The following table holds results for 19 crystals of space group Cm, namely their density, electronic permittivity and band gap. These were computed with PBEsol in the unnamed code.

| crystal | density (g/cm³) | electronic relative permittivity | band gap (eV) |
|---|---|---|---|
| Ga4AsP3 | 4.478 | 11.295 | 1.32 |
| B4As3P | 4.769 | 9.634 | 0.93 |
| LaY3O6 | 5.973 | 4.623 | 4.00 |
| La3YO6 | 6.530 | 4.813 | 3.83 |
| Y3ScGa2N6 | 5.048 | 6.827 | 1.74 |
| B2AsN | 4.935 | 8.451 | 1.85 |
| La2C2SO | 4.763 | 5.496 | 1.96 |
| Y3Al2GaIn2N8 | 6.380 | 8.996 | 1.26 |
| Al4AsP3 | 2.723 | 8.600 | 1.34 |
| La4C4S3O | 4.748 | 6.205 | 1.85 |
| Al3GaTe2S4 | 3.554 | 6.215 | 1.89 |
| La4C4SO3 | 5.129 | 5.189 | 2.36 |
| Cs2LiGaHF5 | 4.349 | 2.416 | 5.66 |
| Al2Ga2AsP3 | 3.593 | 9.834 | 1.38 |
| B4AsP3 | 3.645 | 9.407 | 0.86 |
| Al3Ga2InAsP5 | 3.637 | 9.692 | 1.34 |
| NaLi2TaSe3S | 3.023 | 3.025 | 2.66 |
| HfTiO4 | 6.090 | 4.900 | 3.14 |
| Na2LiSc3N3Cl3 | 3.032 | 4.904 | 3.42 |

The electronic permittivity mostly runs against the band gap, so that a larger band gap tends to come with a lower electronic permittivity. This does not hold for Al2Ga2AsP3 and Y3Al2GaIn2N8. Although Al2Ga2AsP3 has the larger band gap of the two (1.38 eV against 1.26 eV), its electronic permittivity is higher, at 9.834 against 8.996. The comparison of Ga4AsP3 with B4AsP3 gives a further exception. Although Ga4AsP3 reaches a larger band gap of 1.32 eV, compared with 0.86 eV for B4AsP3, its electronic permittivity (11.295) is higher than that of B4AsP3 (9.407). No steady trend in the electronic permittivity is seen in the series B4AsP3 9.407, Al4AsP3 8.600, Ga4AsP3 11.295, even though only one element is replaced by the next one down its group. Of the crystals in the table, Ga4AsP3 has the highest electronic permittivity, at 11.295, and Cs2LiGaHF5 has the lowest, at 2.416.

With PBEsol, calculated band gaps tend to be smaller than the measured values.